Listed below are 8 point defects in crystals that contain hafnium together with their maximum atomic spin moment and gap between filled and empty levels. Each value comes from a calculation with LDA in VASP.

| crystal | crystal structure | defect | max. spin moment of an atom (μB) | gap between filled and empty levels (eV) |
|---|---|---|---|---|
| CaHf2O5 | Cmcm | H-doped, cell of 32 atoms | 0.1 | 0.135 |
| Zr3HfO8 | Pmm2 | N-doped, cell of 24 atoms | 0.4 | 0.049 |
| HfO2 | P4_2/nmc | Hf vacancy, +2.25% biaxial strain in the (001) plane, cell of 23 atoms | 0.5 | 0.000 |
| ThHf2O6 | P-31m | 16.7% N | 0.5 | 0.247 |
| HfSn3O8 | C2/m | N-doped, cell of 24 atoms | 0.6 | 0.546 |
| HfGeSn2O8 | Cmm2 | Sn vacancy (site 2 of 2), cell of 23 atoms | 0.6 | 0.000 |
| HfTiMn2O6 | R3 | Bi-doped, cell of 40 atoms | 4.0 | 0.000 |
| HfMnO3 | R3c | Cu interstitial, cell of 41 atoms | 4.2 | 0.362 |

In this table, the maximum atomic spin moment and the gap between filled and empty levels show no clear relation to each other.